I computed band gap and formation energy for 11 crystals of space group I-42m with r2SCAN, using GPAW. The results are in the table. The mean atomic mass follows from the formula alone.

```
crystal     band gap (eV)  mean atomic mass (u)  formation energy (eV/atom)
ScTi2AgO6             1.8                    34                       −2.82
LuScIn2O6             2.2                    55                       −2.32
KNb2BiO6              0.0                    53                       −2.30
HfSn3O8               2.5                    55                       −2.23
Al2SnPbO6             0.8                    48                       −2.17
BaAg2GeSe4            0.4                    93                       −0.84
ZnIn2Se4              1.3                    87                       −0.76
NbV8MoSi6             0.0                    48                       −0.55
Cu2HgSnS4             0.0                    72                       −0.41
CoCu2GeTe4            0.0                    96                       −0.12
Au3PTe4               0.0                   142                        0.05
```

Crystals with a higher formation energy mostly have a smaller band gap. ZnIn2Se4 and KNb2BiO6 go against this. ZnIn2Se4 has the higher formation energy (−0.76 eV/atom against −2.30 eV/atom), yet its band gap is larger: 1.3 eV against 0.0 eV. LuScIn2O6 and KNb2BiO6 have nearly the same formation energy, −2.32 eV/atom and −2.30 eV/atom, but clearly different band gaps: 2.2 eV and 0.0 eV.

These results say nothing about whether each crystal can actually be made, and some have never left paper.